The table below lists the band gap and effective hole mass of 7 crystals of space group R32 that contain oxygen, all calculated with r2SCAN in VASP. We took structures that had already been relaxed with PBE.

```json
[
  {"crystal": "LaAl2FeO6", "band gap (eV)": 1.01, "hole mass (mₑ)": 1.363},
  {"crystal": "LaLu2SbO6", "band gap (eV)": 1.22, "hole mass (mₑ)": 2.014},
  {"crystal": "Sc2AlBiO6", "band gap (eV)": 1.97, "hole mass (mₑ)": 3.903},
  {"crystal": "LuSc2BiO6", "band gap (eV)": 2.07, "hole mass (mₑ)": 2.941},
  {"crystal": "HfAl2PbO6", "band gap (eV)": 2.75, "hole mass (mₑ)": 1.377},
  {"crystal": "Ti2SnPbO6", "band gap (eV)": 1.35, "hole mass (mₑ)": 0.512},
  {"crystal": "LaScAl2O6", "band gap (eV)": 4.21, "hole mass (mₑ)": 1.026}
]
```

- The largest band gap in the table belongs to LaScAl2O6, at 4.21 eV, while LaAl2FeO6 has the smallest, at 1.01 eV.
- We see no clear connection between the effective hole mass and the band gap among these crystals.
- The mean band gap is 2.75 eV among the 3 crystals that contain scandium and 1.58 eV among those that do not.
- LaAl2FeO6 and HfAl2PbO6 differ little in effective hole mass, at 1.363 mₑ and 1.377 mₑ, but clearly in band gap, at 1.01 eV and 2.75 eV.